The table lists 9 crystals that contain niobium. For each one it gives the density, shear modulus and volume per atom. All values were calculated with r2SCAN+rVV10 in VASP 6.6.1.

\begin{tabular}{lrrrr}
\hline
crystal & structure & density (g/cm³) & shear modulus (GPa) & volume per atom (Å³) \\
\hline
Nb3Au & Pm-3n & 11.058 & 68.8 & 17.86 \\
Nb6AuPt & Pm-3 & 11.174 & 85.1 & 17.64 \\
NbFeSb & half-Heusler & 8.699 & 90.6 & 17.21 \\
Hf3NbO8 & Pm-3m & 9.975 & 121.4 & 10.49 \\
RbNbO3 & cubic perovskite & 5.738 & 130.4 & 13.10 \\
NbRu3 & Cu3Au type & 11.383 & 139.5 & 14.45 \\
NbO & Pm-3m & 7.273 & 161.3 & 12.43 \\
NbB2 & P6/mmm & 6.805 & 204.0 & 9.32 \\
NbC & rock salt & 7.638 & 207.1 & 11.40 \\
\hline
\end{tabular}

At the top for shear modulus stands NbC, with 207.1 GPa. At the bottom stands Nb3Au, with 68.8 GPa. As a rule, the shear modulus goes down as the volume per atom goes up. It is a tendency, not a law. NbRu3 and Hf3NbO8 go against the trend. The volume per atom is 14.45 Å³ for NbRu3 and 10.49 Å³ for Hf3NbO8. But the shear modulus is 139.5 GPa for NbRu3 and 121.4 GPa for Hf3NbO8, so it is higher for NbRu3.